Table of minimum optical phonon frequency, maximum zone-centre phonon frequency without LO shift and density for crystals that contain tin

Using GPAW 26.7.0 with PBE+D3(BJ), we computed minimum optical phonon frequency, maximum zone-centre phonon frequency without LO shift and density for 9 crystals that contain tin. The values follow.

```
crystal            min. optical phonon at Γ (cm⁻¹)  max. phonon at Γ, no LO shift (cm⁻¹)  density (g/cm³)
CuSn2 (fluorite)                             118.3                                 135.8              7.6
SnTe2 (CdI2 type)                            106.9                                 145.3              6.9
SnSe2 (CdI2 type)                            124.3                                 241.3              6.0
HfSnSe2S2 (P3m1)                              21.4                                 327.3              6.1
PtSnS4 (P-3m1)                                34.5                                 349.2              6.1
SrSnO2 (P4mm)                                143.4                                 362.8              5.9
TiSnS4 (P-3m1)                                33.5                                 372.7              4.0
ReSnS4 (P-6m2)                                30.4                                 395.6              6.1
CaSnO2 (P4mm)                                162.6                                 456.0              4.6
```

CuSn2 shows the highest density here (7.6 g/cm³), while TiSnS4 shows the lowest (4.0 g/cm³). A higher density mostly goes with a lower maximum zone-centre phonon frequency without LO shift. An exception: PtSnS4 has the higher density (6.1 g/cm³ against 6.0 g/cm³ for SnSe2) but a higher maximum zone-centre phonon frequency without LO shift (349.2 cm⁻¹ against 241.3 cm⁻¹). Similar density, different maximum zone-centre phonon frequency without LO shift: SnSe2 has 6.0 g/cm³ and 241.3 cm⁻¹, ReSnS4 has 6.1 g/cm³ and 395.6 cm⁻¹.